Each row of the table below is one of 11 point defects in crystals that contain chlorine. The columns give the defect formation energy and gap between filled and empty levels, which we calculated with rev-vdW-DF2 in VASP.

\begin{tabular}{lrrrr}
\hline
crystal & crystal structure & defect & defect formation energy (eV) & gap between filled and empty levels (eV) \\
\hline
CrClO & Pmmn & O interstitial, cell of 25 atoms & 0.364 & 0.679 \\
BeCl2 & Ibam & Be interstitial, cell of 31 atoms & 2.652 & 4.002 \\
Mg3ICl5 & P31m & Mg-on-Cl antisite (site 1 of 2), cell of 27 atoms & 5.457 & 0.419 \\
BiClO & P4/nmm & O vacancy, cell of 23 atoms & 4.071 & 1.605 \\
CrCl3 & P3\_212 & Cr vacancy (site 1 of 2), cell of 23 atoms & 0.648 & 0.000 \\
Tl4CdCl4O & I4/mmm & H interstitial, cell of 31 atoms & 0.703 & 0.000 \\
MgCl2 & CdI2 type & Mg vacancy, cell of 26 atoms & 1.667 & 0.000 \\
Ag2ReCl6 & R-3 & Re vacancy, cell of 35 atoms & 1.673 & 0.000 \\
Zn3CdCl8 & R-3m & Cd-on-Zn antisite, cell of 24 atoms & 0.127 & 3.682 \\
ReNCl4 & I4 & O interstitial, cell of 25 atoms & 0.113 & 0.718 \\
BiSCl & Pnma & Bi interstitial, cell of 25 atoms & 2.248 & 0.000 \\
\hline
\end{tabular}

We also compared the gap between filled and empty levels with the defect formation energy, but in this table the two showed no clear relation.